Results for crystals of space group R-3: formation energy, density and volume per atom

The table below lists the formation energy, density and volume per atom of 16 crystals of space group R-3, calculated with SevenNet-l3i5 in SevenNet. The column for mean atomic mass requires no calculation, since it is determined by the chemical formula.

| crystal | formation energy (eV/atom) | density (g/cm³) | volume per atom (Å³) | mean atomic mass (u) |
|---|---|---|---|---|
| La2ScTiO6 | -3.35 | 5.962 | 13.00 | 47 |
| La2MgTiO6 | -3.27 | 5.957 | 12.43 | 45 |
| MgSiO3 | -2.69 | 3.679 | 9.06 | 20 |
| LiNbO3 | -2.46 | 4.202 | 11.68 | 30 |
| TiZnO3 | -2.38 | 5.010 | 10.69 | 32 |
| Li8HfO6 | -2.23 | 4.024 | 9.08 | 22 |
| La2HgSnO6 | -2.21 | 7.310 | 15.74 | 69 |
| Li2TaSbO6 | -2.18 | 6.298 | 10.88 | 41 |
| TaHO3 | -1.77 | 6.584 | 11.60 | 46 |
| Ga3InO6 | -1.72 | 6.431 | 10.85 | 42 |
| LiSbO3 | -1.69 | 4.987 | 11.77 | 35 |
| La3Pt2 | -1.00 | 9.549 | 28.06 | 161 |
| Li16Nb2N8O | -0.90 | 2.653 | 9.85 | 16 |
| AgBiO3 | -0.59 | 7.877 | 15.38 | 73 |
| Li2NbBiS6 | -0.58 | 3.944 | 21.39 | 51 |
| FeCo12Ir | 0.03 | 10.110 | 11.21 | 68 |

Among the entries, FeCo12Ir has the highest density, at 10.110 g/cm³, and Li16Nb2N8O has the lowest density, at 2.653 g/cm³. Crystals with a higher density tend to have a higher mean atomic mass as well, although the relation is not strict. Against this tendency, Li2TaSbO6 has a higher density than Li2NbBiS6 (6.298 g/cm³ and 3.944 g/cm³) but a lower mean atomic mass (41 u and 51 u). The comparison between Li2NbBiS6 and Li2TaSbO6 shows that atomic mass alone does not determine density. The atoms of Li2NbBiS6 occupy more volume, at 21.39 Å³ per atom as opposed to 10.88 Å³, and this is why Li2NbBiS6 is the less dense crystal despite its heavier atoms. For the rest of the table the mean density is 6.444 g/cm³, whereas for the 3 crystals that contain niobium it is 3.600 g/cm³.